Densities of states near the Fermi level of crystals that contain nitrogen

The table covers 9 crystals that contain nitrogen. Its columns give the densities of states near the Fermi level, computed with LDA in SIESTA 5.4.2. Structural relaxation was done first, with PBE, not with the method used for the values here. Unlike the other values, the mean atomic mass is simply worked out from the formula.

```
crystal   structure  mean atomic mass (u)  DOS within 0.2 eV of the Fermi level (states/eV per atom)
Ta2W3N5       P-6m2                  98.3                                                      0.352
Ta2WCN2          Pm                  97.6                                                      0.144
Hf4CN3         Pmmm                  96.0                                                      0.285
ZrHf4CN4        R3m                  87.3                                                      0.306
ZrWN2      P6_3/mmc                  75.8                                                      0.478
Zr2HfN3      I4/mmm                  67.2                                                      0.309
ZrNbN2     I4_1/amd                  53.0                                                      0.442
B5Sb3N2        Imm2                  44.7                                                      0.100
Ti4CN3       P4/mmm                  30.7                                                      0.395
```

Do not look for a pattern between density of states near the Fermi level and mean atomic mass here. The table shows none. For the 4 crystals that contain zirconium, the density of states near the Fermi level averages 0.384 states/eV per atom. For all the others it averages 0.255 states/eV per atom. The highest density of states near the Fermi level belongs to ZrWN2, with 0.478 states/eV per atom. The lowest density of states near the Fermi level belongs to B5Sb3N2, with 0.100 states/eV per atom.